# Crystals of space group C222 that contain sulfur: lattice parameter a and formation energy

Below you'll find 8 crystals of space group C222 that contain sulfur with their lattice parameter a and formation energy. These are calculated values. The method was MACE-MPA-0, run in MACE 0.3.16.

| crystal | a (Å) | formation energy (eV/atom) |
|---|---|---|
| Ge2BiSb3S8 | 7.83 | −0.157 |
| Si2GeS6 | 6.50 | −0.301 |
| Cd6TeSeS4 | 6.12 | −0.598 |
| Zn5Te2SeS2 | 5.83 | −0.625 |
| Zr2HfGeS8 | 7.07 | −1.038 |
| Zr2HfTiS8 | 7.09 | −1.343 |
| ZrHf2TiS8 | 7.06 | −1.357 |
| Zr3HfS8 | 7.20 | −1.429 |

In this set, the lattice parameter a doesn't follow the formation energy in any clear direction. The largest lattice parameter a belongs to Ge2BiSb3S8, with 7.83 Å. The smallest belongs to Zn5Te2SeS2, with 5.83 Å.